**Computed values: Fermi velocity and density of states near the Fermi level of crystals that contain cadmium**

This table holds calculated Fermi velocity and density of states near the Fermi level for 8 crystals that contain cadmium. The method was rSCAN, run in GPAW 26.7.0. Before these calculations, the structures had been relaxed with PBEsol. Mean atomic mass depends only on the formula. It is not a result of the calculations.

```
crystal	mean Fermi velocity (×10⁵ m/s)	DOS within 0.2 eV of the Fermi level (states/eV per atom)	mean atomic mass (u)
LaGaCd (P-6m2)	4.018	0.8	107.01
LaCdCuPd (F-43m)	5.718	0.5	105.32
CdSnAs2 (R-3m)	7.762	0.5	95.24
LaCdCuAu (F-43m)	4.705	0.9	127.96
ZnCd (WC type)	13.155	0.2	88.89
CaCd (CsCl type)	7.872	0.6	76.24
LiCd (Fd-3m)	11.036	0.3	59.67
CdHg (WC type)	12.743	0.3	156.50
```

The Fermi velocity is highest for ZnCd and lowest for LaGaCd. The values are 13.155 ×10⁵ m/s and 4.018 ×10⁵ m/s. Crystals with a higher density of states near the Fermi level mostly have a lower Fermi velocity. CaCd and LaCdCuPd break the tendency. With 0.6 states/eV per atom, the density of states near the Fermi level of CaCd is higher than the 0.5 states/eV per atom of LaCdCuPd. Its Fermi velocity, 7.872 ×10⁵ m/s, is higher than the 5.718 ×10⁵ m/s of LaCdCuPd. The crystals that contain lanthanum number 3. They have a mean Fermi velocity of 4.814 ×10⁵ m/s. For the rest it is 10.514 ×10⁵ m/s.